Computed values of maximum atomic spin moments: crystals of space group Cmmm

Calculations with PW91 in VASP gave the maximum atomic spin moments shown here for 11 crystals of space group Cmmm. All structures had been relaxed with PBEsol before these calculations. The mean atomic mass is not a calculated result. It follows from the chemical formula.

```
crystal     max. spin moment of an atom (μB)  mean atomic mass (u)
FeCoNi2                                2.581                  58.0
CrRhS2O2                               2.171                  41.8
MnAl4NiRu2                             1.949                  53.0
CoCu3                                  1.266                  62.4
MnAl4Co2Ni                             1.250                  42.4
MnAl4NiIr2                             1.108                  75.7
MnAl4NiRh2                             1.091                  53.4
VBiSe4                                 0.993                  96.0
TiVO4                                  0.912                  27.1
RhMoS2O2                               0.727                  49.2
InCuF4                                 0.144                  42.4
```

Sorting the entries by mean atomic mass does not bring the maximum atomic spin moment into any clear order. InCuF4 has the smallest maximum atomic spin moment in the table, at 0.144 μB. The largest maximum atomic spin moment, 2.581 μB, is found for FeCoNi2. For CrRhS2O2 and InCuF4, the mean atomic mass is 41.8 u and 42.4 u respectively, nearly the same, whereas the maximum atomic spin moment is 2.171 μB and 0.144 μB.